Densities of crystals of space group Pm-3m that contain carbon, computed values

The densities of the 8 crystals of space group Pm-3m that contain carbon in the following table are calculated values, obtained with PET-OMat-S as implemented in UPET. The mean atomic mass is fixed by the formula of each crystal and is therefore not a calculated quantity.

| crystal | mean atomic mass (u) | density (g/cm³) |
|---|---|---|
| Ca3CS | 32.9 | 2.306 |
| Zr3TiC4 | 46.2 | 6.174 |
| Ca3TeC | 52.0 | 3.398 |
| Mn3SnC | 59.1 | 8.310 |
| Fe3SnC | 59.7 | 8.858 |
| InCo3C | 60.7 | 8.964 |
| Ta3NbC4 | 85.5 | 12.589 |
| Ru3SnC | 86.8 | 10.530 |

Of all the crystals in the table, Ta3NbC4 shows the highest density (12.589 g/cm³) and Ca3CS the lowest (2.306 g/cm³). There is a general tendency for the density to be higher in crystals whose mean atomic mass is higher.

The tendency does not hold for every pair. Ca3TeC has the higher mean atomic mass (52.0 u against 46.2 u for Zr3TiC4), yet its density of 3.398 g/cm³ is lower than that of Zr3TiC4, at 6.174 g/cm³. Density is the mean atomic mass over the volume per atom, so Ca3TeC can be less dense than Zr3TiC4 while having heavier atoms only if they take up more room. They do, at 25.396 Å³ per atom against 12.425 Å³.